**Crystals of three elements and their band gap, Debye temperature and longitudinal speed of sound**

The table lists 6 crystals of three elements. For each crystal it gives the band gap, Debye temperature and longitudinal speed of sound. All values were calculated with AM05 in SIESTA.

\begin{tabular}{lrrrr}
\hline
crystal & structure & band gap (eV) & elastic Debye temperature (K) & longitudinal speed of sound (km/s) \\
\hline
CuAgBr2 & P-4m2 & 0.774 & 107.7 & 2.888 \\
GaB3P4 & P-43m & 0.313 & 784.0 & 9.163 \\
K2ICl & P4/mmm & 4.446 & 161.5 & 2.923 \\
Ta3MoC4 & Pm-3m & 0.000 & 618.6 & 7.013 \\
AgAu3O2 & R-3m & 0.752 & 120.2 & 2.929 \\
BaNbO3 & cubic perovskite & 0.000 & 537.4 & 6.851 \\
\hline
\end{tabular}

The longitudinal speed of sound mostly falls as the band gap grows. A few crystals may break this pattern. An exception: GaB3P4 has a band gap of 0.313 eV, above the 0.000 eV of BaNbO3. Its longitudinal speed of sound, 9.163 km/s, is higher than the 6.851 km/s of BaNbO3.